## Crystals that contain sulfur: volume per atom, density, effective hole mass and band gap

We report here the volume per atom, density, effective hole mass and band gap of 15 crystals that contain sulfur. Each value comes from a revPBE calculation run in SIESTA.

\begin{tabular}{lrrrrr}
\hline
crystal & structure & volume per atom (Å³) & density (g/cm³) & hole mass (mₑ) & band gap (eV) \\
\hline
CdSnSeS & Pmm2 & 33.56 & 4.2 & 0.74 & 0.6 \\
In4TeSe2S & Cm & 31.34 & 5.1 & 0.63 & 0.3 \\
Cd4Pb2TeS5 & P3m1 & 31.02 & 5.1 & 1.27 & 1.0 \\
Pb2SeS & P3m1 & 30.38 & 7.2 & 0.42 & 0.5 \\
ZrP2S6 & Fdd2 & 29.10 & 2.2 & 1.80 & 2.0 \\
HfP2S6 & Fdd2 & 28.75 & 2.8 & 1.75 & 2.3 \\
ZnPbS2 & P3m1 & 28.53 & 4.9 & 0.67 & 1.1 \\
BaAg2SnS4 & I222 & 27.40 & 4.5 & 0.49 & 0.6 \\
Ga4TeSe2S & Cm & 26.80 & 4.6 & 0.40 & 0.6 \\
Si3SnS8 & C2 & 26.25 & 2.4 & 1.75 & 2.1 \\
Mg6TeS5 & P3m1 & 25.77 & 2.3 & 0.49 & 1.4 \\
BeCd2HgS4 & Pm & 23.46 & 5.0 & 0.36 & 1.2 \\
Na2Li2SeS3 & P3m1 & 21.78 & 2.2 & 1.55 & 0.9 \\
NaLiS2 & P3m1 & 20.99 & 1.9 & 1.73 & 1.2 \\
Hf2SN2 & P6\_3/mmc & 14.60 & 9.5 & 0.43 & 0.9 \\
\hline
\end{tabular}

At the upper end of the density column stands Hf2SN2 with 9.5 g/cm³. At the lower end stands NaLiS2 with 1.9 g/cm³. There is a general tendency for the effective hole mass to be smaller in crystals whose density is higher. Not every pair follows the rule. For Cd4Pb2TeS5 the density is 5.1 g/cm³ and for BaAg2SnS4 it is 4.5 g/cm³, yet the effective hole mass of Cd4Pb2TeS5 (1.27 mₑ) is larger than that of BaAg2SnS4 (0.49 mₑ). The same kind of deviation is seen between In4TeSe2S and Ga4TeSe2S. The density of In4TeSe2S is higher than that of Ga4TeSe2S (5.1 g/cm³ and 4.6 g/cm³), and yet the effective hole mass of In4TeSe2S is larger, at 0.63 mₑ against 0.40 mₑ. If the table is split into the 3 crystals that contain lead and the remainder, the mean density is 5.7 g/cm³ in the first group and 3.9 g/cm³ in the second.